### Table of elastic constant C44, elastic constant C12, maximum atomic spin moment and elastic constant C11 for crystals of the CsCl type

Here are elastic constant C44, elastic constant C12, maximum atomic spin moment and elastic constant C11 for 10 crystals of the CsCl type. The calculations used PBEsol and were carried out in VASP 6.6.1.

| crystal | C44 (GPa) | C12 (GPa) | max. spin moment of an atom (μB) | C11 (GPa) |
|---|---|---|---|---|
| CoMo | 109.04 | 300.0 | 1.39 | 150.89 |
| ZnCo | 143.35 | 169.0 | 0.65 | 212.49 |
| GdCd | 42.24 | 52.1 | 6.96 | 69.57 |
| CoCu | 167.86 | 197.7 | 1.41 | 195.06 |
| GdMg | 41.46 | 35.6 | 6.96 | 49.85 |
| MnCo | 143.04 | 168.5 | 2.73 | 329.89 |
| HfCu | 49.48 | 133.5 | 0.00 | 160.22 |
| GdAg | 35.75 | 58.0 | 6.83 | 89.70 |
| MnPt | 111.18 | 212.8 | 3.84 | 131.46 |
| CaMn | 28.22 | 24.1 | 3.73 | 42.09 |

The 3 crystals that contain gadolinium have a mean maximum atomic spin moment of 6.92 μB. The others have a mean of 1.96 μB. A higher elastic constant C11 tends to go with a smaller maximum atomic spin moment. Compare MnCo with HfCu. The elastic constant C11 of MnCo, 329.89 GPa, is higher than the 160.22 GPa of HfCu. The maximum atomic spin moment of MnCo, 2.73 μB, is larger than the 0.00 μB of HfCu. This goes against the tendency.